### Calculated effective electron mass, volume per atom and minimum direct gap of crystals of space group Cm

Every value in the table below is a calculated one: the unnamed code was used with PBEsol to obtain the effective electron mass, volume per atom and minimum direct gap of 10 crystals of space group Cm.

```
crystal       electron mass (mₑ)  volume per atom (Å³)  minimum direct gap (eV)
ScAl2GaO6                  0.387                   9.9                    4.015
MgZn6CdO8                  0.147                  12.3                    0.766
YScO3                      2.157                  13.3                    3.795
CaMg2ZnCd2O6               0.247                  14.0                    1.274
La5LuO9                    1.545                  15.5                    3.878
Y7AlN8                     0.505                  16.0                    1.490
Ga3In4AsP6                 0.059                  23.4                    0.733
AlGa4InAs6                 0.031                  23.5                    0.460
Al4SbAs3                   0.164                  24.3                    1.049
Al5In3Sb8                  0.051                  31.1                    0.685
```

Of all the crystals in the table, Al5In3Sb8 has the largest volume per atom, at 31.1 Å³, and ScAl2GaO6 the smallest volume per atom, at 9.9 Å³. A larger volume per atom and a smaller minimum direct gap tend to go together in these crystals, even if not every crystal fits the pattern. Look at La5LuO9 and MgZn6CdO8 to see that the rule is not strict: La5LuO9 has a larger volume per atom (15.5 Å³ against 12.3 Å³), but a larger minimum direct gap (3.878 eV against 0.766 eV). These results do not show that every crystal listed can be made. Some of them have so far existed only on paper.